## Table of longitudinal speed of sound and Poisson's ratio for crystals of space group Pm

The values in this table are longitudinal speed of sound and Poisson's ratio for 11 crystals of space group Pm, calculated in SevenNet 0.13.0 at the SevenNet-l3i5 level. Unlike the other columns, the mean atomic mass does not depend on the calculations. It is given by the formula.

```json
[
  {"crystal": "Al2Ga3InN6", "longitudinal speed of sound (km/s)": 7.208, "Poisson's ratio": 0.2786, "mean atomic mass (u)": 38},
  {"crystal": "Hf4V2C3N3", "longitudinal speed of sound (km/s)": 6.144, "Poisson's ratio": 0.2738, "mean atomic mass (u)": 74},
  {"crystal": "AlIn3N4", "longitudinal speed of sound (km/s)": 6.049, "Poisson's ratio": 0.3130, "mean atomic mass (u)": 53},
  {"crystal": "ZrSi3Ge2C2", "longitudinal speed of sound (km/s)": 5.878, "Poisson's ratio": 0.3994, "mean atomic mass (u)": 43},
  {"crystal": "Fe2Ni8PdPt", "longitudinal speed of sound (km/s)": 5.350, "Poisson's ratio": 0.3485, "mean atomic mass (u)": 74},
  {"crystal": "Pd2PtRuSi4", "longitudinal speed of sound (km/s)": 5.148, "Poisson's ratio": 0.3782, "mean atomic mass (u)": 78},
  {"crystal": "LaLu2YO6", "longitudinal speed of sound (km/s)": 4.873, "Poisson's ratio": 0.3595, "mean atomic mass (u)": 67},
  {"crystal": "TiNiMo2Ge8", "longitudinal speed of sound (km/s)": 4.587, "Poisson's ratio": 0.3764, "mean atomic mass (u)": 73},
  {"crystal": "Zn2Hg2Se3S", "longitudinal speed of sound (km/s)": 3.367, "Poisson's ratio": 0.3537, "mean atomic mass (u)": 100},
  {"crystal": "Ga3In3Te5Se", "longitudinal speed of sound (km/s)": 3.199, "Poisson's ratio": 0.2944, "mean atomic mass (u)": 106},
  {"crystal": "BaNa4SrCd2Sb4", "longitudinal speed of sound (km/s)": 2.733, "Poisson's ratio": 0.3834, "mean atomic mass (u)": 86}
]
```

Of all the entries, Al2Ga3InN6 comes out with the highest longitudinal speed of sound (7.208 km/s) and BaNa4SrCd2Sb4 with the lowest (2.733 km/s). Crystals with a higher mean atomic mass tend to have a lower longitudinal speed of sound, though this is a tendency rather than a strict rule. The trend does not hold everywhere. Hf4V2C3N3 has a higher mean atomic mass than LaLu2YO6 (74 u vs. 67 u), and still its longitudinal speed of sound (6.144 km/s) is higher than that of LaLu2YO6 (4.873 km/s). Averaged over the 3 entries that contain nitrogen, the longitudinal speed of sound is 6.467 km/s, compared with 4.392 km/s for the remaining ones.